# Computed density of states near the Fermi level, degree of spin polarisation near the Fermi level and maximum atomic spin moment for selected crystals that contain cobalt

We calculated the density of states near the Fermi level, degree of spin polarisation near the Fermi level and maximum atomic spin moment for 21 crystals that contain cobalt with r2SCAN+rVV10 in VASP 6.6.1. The results are given in the table. All crystal structures had been relaxed beforehand with PBEsol.

\begin{tabular}{lrrrr}
\hline
crystal & structure & DOS within 0.2 eV of the Fermi level (states/eV per atom) & degree of spin polarisation (\%) & max. spin moment of an atom (μB) \\
\hline
Fe2CoNi5 & P4/mmm & 0.378 & 32.2 & 3.1 \\
SrCaCo2O5 & Pmmm & 0.426 & 82.9 & 2.4 \\
Fe2CoPt5 & P4/mmm & 0.456 & 14.7 & 3.4 \\
CoCu6Pt & P-6m2 & 0.481 & 37.3 & 1.9 \\
CoW5 & Cmmm & 0.597 & 9.0 & 1.8 \\
Co3Cu3Sn2 & Pmm2 & 0.601 & 44.2 & 1.6 \\
Co2Pd3Pt2Si & Pm & 0.611 & 43.0 & 2.1 \\
FeCo & P3m1 & 0.739 & 65.3 & 2.7 \\
FeCo2Ni4Pd & P-4m2 & 0.761 & 63.4 & 3.0 \\
Mn5Co3 & Im-3m & 0.782 & 52.4 & 3.6 \\
Fe2CoNi & Pmmm & 0.785 & 66.3 & 2.8 \\
Co6Pd & C2/m & 0.818 & 67.8 & 2.0 \\
CoCu2Ag & Pmm2 & 0.864 & 65.4 & 1.8 \\
FeCo3Ni3Pd & P-4m2 & 0.869 & 68.9 & 2.9 \\
Co5Ni & P2/m & 0.886 & 70.4 & 1.9 \\
CoNi2Pt2 & Imm2 & 0.930 & 66.7 & 2.1 \\
Co4NiGe & P-6m2 & 0.933 & 63.7 & 1.9 \\
CoNi2Pt & Pmmm & 0.951 & 66.8 & 2.0 \\
CoNi & R-3m & 1.020 & 73.8 & 1.9 \\
Co2Ni2Pt & R-3m & 1.027 & 73.0 & 2.0 \\
CoO & rock salt & 1.764 & 98.8 & 2.7 \\
\hline
\end{tabular}

The highest density of states near the Fermi level in the table belonged to CoO, at 1.764 states/eV per atom, while Fe2CoNi5 had the lowest density of states near the Fermi level, at 0.378 states/eV per atom. Crystals with a higher degree of spin polarisation near the Fermi level mostly had a higher density of states near the Fermi level as well, though the tendency was not strict. For SrCaCo2O5 compared with Co4NiGe, the tendency was reversed. The degree of spin polarisation near the Fermi level was 82.9 % against 63.7 %, while the density of states near the Fermi level was 0.426 states/eV per atom against 0.933 states/eV per atom, so SrCaCo2O5 had the higher degree of spin polarisation near the Fermi level and still the lower density of states near the Fermi level.